For 9 crystals with the antifluorite structure, band gaps were computed with PBEsol, using FLEUR, and are collected below. The geometries used here come from an earlier relaxation with PBE. For reference, the mean atomic mass is read off the formula rather than calculated.

| crystal | mean atomic mass (u) | band gap (eV) |
|---|---|---|
| Mg2Sn | 55.8 | 0.00 |
| Ga2Pt | 111.5 | 0.00 |
| Si2Sn | 58.3 | 0.00 |
| Ca2Si | 36.1 | 0.51 |
| Na2S | 26.0 | 2.35 |
| Li2Te | 47.2 | 2.39 |
| Li2Se | 31.0 | 2.84 |
| Li2S | 15.3 | 3.22 |
| Li2O | 10.0 | 4.82 |

Crystals with a larger band gap tend to have a lower mean atomic mass, though not in every case. Compared with Ca2Si, Li2Te has a larger band gap, 2.39 eV against 0.51 eV, and nevertheless a higher mean atomic mass, 47.2 u against 36.1 u. Those that contain lithium, 4 in number, average a band gap of 3.32 eV. For the other crystals the mean is 0.57 eV. Replacing one element by the next one down its group lowers the band gap every time: Li2O 4.82 eV, Li2S 3.22 eV, Li2Se 2.84 eV, Li2Te 2.39 eV.